## Calculated minimum optical phonon frequency, elastic constant C11, density and elastic constant C12 of crystals of space group P6_3/mmc

Calculations with SevenNet-l3i5 in SevenNet give the minimum optical phonon frequency, elastic constant C11, density and elastic constant C12 of the 11 crystals of space group P6_3/mmc shown in the table.

```
crystal   min. optical phonon at Γ (cm⁻¹)  C11 (GPa)  density (g/cm³)  C12 (GPa)
TiMnN2                                 82        430             6.08      206.0
Ti3GaN2                                63        342             5.62      149.1
Ti3AlN2                                61        334             4.58      139.5
Ti3InN2                                49        305             6.19      113.4
Hf2SN2                                 46        267             9.67      158.7
Zr4AlN3                                35        296             6.22      136.3
Mg4Ga2O7                               33        201             3.85      128.7
LiTlIr2                                25        133            14.50      120.5
Ga2Cd4O7                               12        123             6.25      115.7
NiPtGe                                -85        263            13.27      182.2
NiPtSi                               -155        367            12.18      239.9
```

Minimum optical phonon frequency and density tend to move in opposite directions, a higher minimum optical phonon frequency mostly going with a lower density. The tendency does not hold for TiMnN2 and Mg4Ga2O7: the minimum optical phonon frequency of TiMnN2 is higher (82 cm⁻¹ against 33 cm⁻¹), while its density is higher (6.08 g/cm³ against 3.85 g/cm³). For the 6 crystals that contain nitrogen, the mean minimum optical phonon frequency is 56 cm⁻¹, against -34 cm⁻¹ for the others. By convention, the table gives imaginary phonon frequencies as negative numbers, and a structure showing one is unstable in this form.